## Table of defect formation energy, outward shift of the neighbours and maximum shift of a host atom for indium vacancies

The table below lists 11 indium vacancies. For each crystal it gives the defect formation energy, outward shift of the neighbours and maximum shift of a host atom. All values were calculated with PET-OMAD-S in UPET.

| crystal | crystal structure | defect | defect formation energy (eV) | mean outward shift of neighbours (Å) | max. shift of a host atom (Å) |
|---|---|---|---|---|---|
| GaIn | CsCl type | In vacancy, cell of 31 atoms | 0.483 | -0.596 | 1.21 |
| In2SbP | P3m1 | In vacancy (next to 1 P and 3 Sb), cell of 35 atoms | 1.706 | -0.539 | 0.65 |
| GaInAs2 | R3m | In vacancy, cell of 27 atoms | 2.704 | -0.498 | 0.58 |
| AgInTe2 | R3m | In vacancy, cell of 27 atoms | 1.520 | -0.272 | 0.56 |
| In4As3P | Cmm2 | In vacancy (site 4 of 4), cell of 31 atoms | 3.509 | -0.382 | 0.51 |
| GaIn2Sb2As | P3m1 | In vacancy (next to 3 As and 1 Sb), cell of 23 atoms | 2.750 | -0.336 | 0.45 |
| GaInCu2Te4 | I-4 | In vacancy, cell of 31 atoms | 1.682 | -0.284 | 0.29 |
| Ga2InAu2 | P6_3/mmc | In vacancy, cell of 29 atoms | 1.534 | 0.009 | 0.10 |
| In2Ag9Sn | Cmmm | In vacancy, cell of 23 atoms | 1.207 | -0.050 | 0.06 |
| Zr2InC | P6_3/mmc | In vacancy, cell of 31 atoms | 2.396 | -0.004 | 0.04 |
| GaInTe2 | P4/mmm | In vacancy, cell of 31 atoms | 0.606 | 0.016 | 0.03 |

Now compare the outward shift of the neighbours with the maximum shift of a host atom. Crystals with a larger outward shift of the neighbours mostly have a smaller maximum shift of a host atom. This is a tendency, not a strict rule. Take the In vacancy in AgInTe2 and the In vacancy in GaIn2Sb2As as a counterexample. Their outward shift of the neighbours values are -0.272 Å and -0.336 Å. Their maximum shift of a host atom values are 0.56 Å and 0.45 Å. So the In vacancy in AgInTe2 has the larger outward shift of the neighbours, but its maximum shift of a host atom is larger. Let us start with the maximum shift of a host atom. The In vacancy in GaIn has the largest maximum shift of a host atom in the table, at 1.21 Å. The In vacancy in GaInTe2 has the smallest, at 0.03 Å.

All defects here are neutral. Their energies assume that atoms are exchanged with the pure elements.